For 8 crystals that contain cadmium, we calculate the densities of states near the Fermi level with PBEsol, running the calculations in PySCF, and collect the results in the table below. The atomic positions and cell shapes are relaxed beforehand with r2SCAN. One column, the mean atomic mass, stands apart: the formula determines it, not the calculations.

```
crystal     structure  DOS within 0.2 eV of the Fermi level (states/eV per atom)  mean atomic mass (u)
Cd3BiAs2P       P-6m2                                                      0.215                103.86
CdAg        CsCl type                                                      0.249                110.14
HgCdSe2        P4/mmm                                                      0.354                117.74
CdSnSe2        P4/mmm                                                      0.203                 97.27
CdTe        rock salt                                                      0.494                120.00
CdHgS2         P4/mmm                                                      0.271                 94.28
Cd3BiSbAs2      P-6m2                                                      0.245                116.83
HgCdTe2        P4/mmm                                                      0.487                142.05
```

The highest density of states near the Fermi level belongs to CdTe (0.494 states/eV per atom) and the lowest to CdSnSe2 (0.203 states/eV per atom). Crystals with a higher density of states near the Fermi level mostly have a higher mean atomic mass as well. Compare CdHgS2 with Cd3BiAs2P. The density of states near the Fermi level is higher for CdHgS2, 0.271 states/eV per atom against 0.215 states/eV per atom, and still the mean atomic mass of CdHgS2 is lower: 94.28 u against 103.86 u.